For 12 films that contain oxygen, the ionisation energy and band gap below were calculated with LDA in GPAW. Structures: relaxed with PBEsol before the calculations reported here.

| crystal | crystal structure | film | ionisation energy (eV) | band gap (eV) |
|---|---|---|---|---|
| SiO2(100) | rutile | 8.4 Å | 8.781 | 4.6 |
| HfO2(001) | rutile | 6.4 Å | 6.870 | 4.1 |
| Y2O3(0001) | P-3m1 | 5.8 Å | 6.724 | 3.9 |
| ZrO2(001) | P2_1/c | 7.8 Å | 7.476 | 3.6 |
| Al2O3(0001) | P3_121 | 5.5 Å | 7.214 | 3.5 |
| MgO(11-20) | wurtzite | 9.9 Å | 6.016 | 3.1 |
| LiGaO2(100) | Pna2_1 | 13.5 Å | 6.035 | 1.9 |
| YIn3O6(0001) | – | 10 Å, Y at the surface | 4.161 | 1.8 |
| SrSb2O6(10-11) | P-31m | 3.5 Å | 6.643 | 1.8 |
| ZrTiPb2O6(010) | Amm2 | 4.0 Å | 5.176 | 1.1 |
| MgZnCdO3(100) | Imm2 | 5.0 Å | 5.768 | 1.1 |
| Cu2O(111) | Pn-3m | 12.2 Å | 4.772 | 0.5 |

SiO2(100) has the highest ionisation energy in the table, 8.781 eV. YIn3O6(0001) has the lowest ionisation energy, 4.161 eV. As a tendency, the band gap is larger where the ionisation energy is higher. ZrO2(001) and HfO2(001) go against it. Although the ionisation energy of ZrO2(001) (7.476 eV) is higher than that of HfO2(001) (6.870 eV), its band gap (3.6 eV) is smaller than the 4.1 eV of HfO2(001). The ionisation energy of Y2O3(0001), 6.724 eV, is close to that of SrSb2O6(10-11), 6.643 eV. The band gap is not: 3.9 eV for Y2O3(0001), 1.8 eV for SrSb2O6(10-11).